**The surface energy and mean nearest-neighbour distance of films that contain tellurium as calculated**

For 17 films that contain tellurium, the following table gives the surface energy and mean nearest-neighbour distance. These values come from calculations with PET-OMAD-S, carried out in UPET 0.3.1.

```
crystal	crystal structure	film	surface energy (J/m²)	mean nearest-neighbour distance (Å)
PbTe(001)	rock salt	19.3 Å	0.20	3.09
SnPbTeS(11-20)	R3m	4.4 Å	0.23	2.73
Cd3Te2Se(11-20)	P3m1	4.5 Å	0.23	2.66
VSbTe4(100)	Pmn2_1	5.4 Å	0.27	2.62
Sc2GeTe2Se2(100)	Imm2	8.6 Å	0.29	2.66
SnPb4Te4Se(11-20)	R3m	9.1 Å	0.29	2.97
Sn2TeSe(11-20)	R-3m	8.8 Å	0.30	2.83
Sb4Te3Se3(010)	C2/m	8.3 Å	0.30	2.68
BeCdTeSe(11-20)	P3m1	12.5 Å	0.30	2.35
Pb4Te2SeS(010)	C2/m	8.8 Å	0.32	2.86
ZnTe(110)	zinc blende	10.7 Å	0.32	2.59
TiSnAs2Te2(100)	Imm2	7.3 Å	0.33	2.65
AuSbTe2(11-20)	R3m	8.3 Å	0.46	2.72
Al2TeC(11-20)	R3m	3.6 Å	0.54	2.07
Nb3Te4(0001)	P6_3/m	3.7 Å	0.63	2.71
SrTe(110)	rock salt	7.0 Å	0.64	3.25
Pt2TeS(010)	P2_1/m	7.5 Å	0.97	2.37
```

Pt2TeS(010) stands out with a surface energy of 0.97 J/m², the highest in the table, while the surface energy of PbTe(001), at 0.20 J/m², is the lowest. In this table, the surface energy and the mean nearest-neighbour distance show no clear relation to each other.